For 15 crystals of space group Fm-3m, I calculated the band gap and effective hole mass with r2SCAN in GPAW. The results are in the table below.

| crystal | band gap (eV) | hole mass (mₑ) |
|---|---|---|
| LiScAg2Cl6 | 2.2 | 1.38 |
| Sr2YSbO6 | 4.7 | 1.36 |
| Sr2ZrHfO6 | 4.1 | 1.28 |
| Sr2TiPbO6 | 2.4 | 1.19 |
| Cs2NaBiI6 | 2.5 | 1.01 |
| Tl3SbBr6 | 1.0 | 0.10 |
| TiSnPb2O6 | 3.1 | 0.56 |
| HfTiSn2O6 | 2.2 | 0.39 |
| ZnWPb2O6 | 3.0 | 0.53 |
| Cs2AgBiCl6 | 2.2 | 0.43 |
| SrTi2SnO6 | 1.7 | 0.70 |
| K3BiCl6 | 4.4 | 1.64 |
| CsTlCl3 | 1.2 | 0.61 |
| Sr2HfPbO6 | 3.3 | 1.28 |
| TaPb2BiO6 | 0.8 | 0.33 |

The band gap is largest for Sr2YSbO6 and smallest for TaPb2BiO6, at 4.7 eV and 0.8 eV. The band gap and the effective hole mass tend to rise together: crystals with a larger band gap mostly show a larger effective hole mass. For TiSnPb2O6 and LiScAg2Cl6 the tendency is reversed. The band gap is 3.1 eV for TiSnPb2O6 and 2.2 eV for LiScAg2Cl6, while the effective hole mass is 0.56 mₑ and 1.38 mₑ, so that the effective hole mass of TiSnPb2O6 is smaller despite its larger band gap.